## Values of distance to the site's neighbours and density of states near the Fermi level across point defects in crystals that contain silicon

We ran PBEsol calculations in GPAW 26.7.0 on 20 point defects in crystals that contain silicon and collected their distance to the site's neighbours and density of states near the Fermi level in the table below.

```
crystal     crystal structure                                            defect  mean distance to neighbours (Å)  DOS within 0.4 eV of the Fermi level (states/eV per atom)
SiSnC2                    R3m                        Al-doped, cell of 28 atoms                            1.973                                                      0.125
Ti5TaSi2C4               P3m1                                            25% Ga                            2.933                                                      0.306
SiGe7                      R3                                          7.14% Sb                            2.665                                                      0.304
Ti3NbSi4                 Pmmm   8.33% Hf, +1% biaxial strain in the (001) plane                            2.821                                                      0.601
Pd6SiGe2                  P-6                                          16.7% Ga                            2.457                                                      0.253
Ti2SiGe                  Pmmm                                            25% Sb                            2.869                                                      0.662
Si3C                     P3m1                                           16.7% N                            1.967                                                      0.231
W4Si5Ge3                 Amm2                        As-doped, cell of 36 atoms                            2.675                                                      0.196
Si2GeSn                   R3m  25% Sb, −2.4% biaxial strain in the (0001) plane                            2.785                                                      0.188
Si8GeC7                    Pm                                          14.3% As                            2.742                                                      0.106
BaAlSi                  P-6m2                                            25% Ga                            2.513                                                      0.547
Pt2SiGe                Pmc2_1   12.5% Sb, +1% biaxial strain in the (001) plane                            2.801                                                      0.290
TiTaMo2Si8               C222                                          12.5% Ga                            2.672                                                      0.391
Co3NiSi8                Pm-3m                        Ag-doped, cell of 48 atoms                            2.498                                                      0.281
Si4GeC3                    Pm                                           16.7% B                            1.953                                                      0.083
Si3GeSnC3                  Cm                                           16.7% P                            2.172                                                      0.179
Si2GeC                   P3m1                                             25% B                            2.030                                                      0.162
SnGeSiC                   R3m                        In-doped, cell of 28 atoms                            2.185                                                      0.126
ZrTiSi2                Pmn2_1                                            25% Hf                            2.744                                                      0.361
Si7Sn9                   Cmm2                                           14.3% B                            2.299                                                      0.155
```

No crystal in the table has a distance to the site's neighbours above that of Ti5TaSi2C4 with 25% Ga (2.933 Å) or below that of Si4GeC3 with 16.7% B (1.953 Å). Where the density of states near the Fermi level is higher, the distance to the site's neighbours is usually larger too. For Si3C with 16.7% N and Si8GeC7 with 14.3% As the rule breaks down. The density of states near the Fermi level is 0.231 states/eV per atom for Si3C with 16.7% N and 0.106 states/eV per atom for Si8GeC7 with 14.3% As, while the distance to the site's neighbours is 1.967 Å for Si3C with 16.7% N and 2.742 Å for Si8GeC7 with 14.3% As, so the distance to the site's neighbours of Si3C with 16.7% N is smaller. If we take only the 5 crystals that contain titanium, the distance to the site's neighbours averages 2.808 Å. Over the remaining crystals it averages 2.381 Å.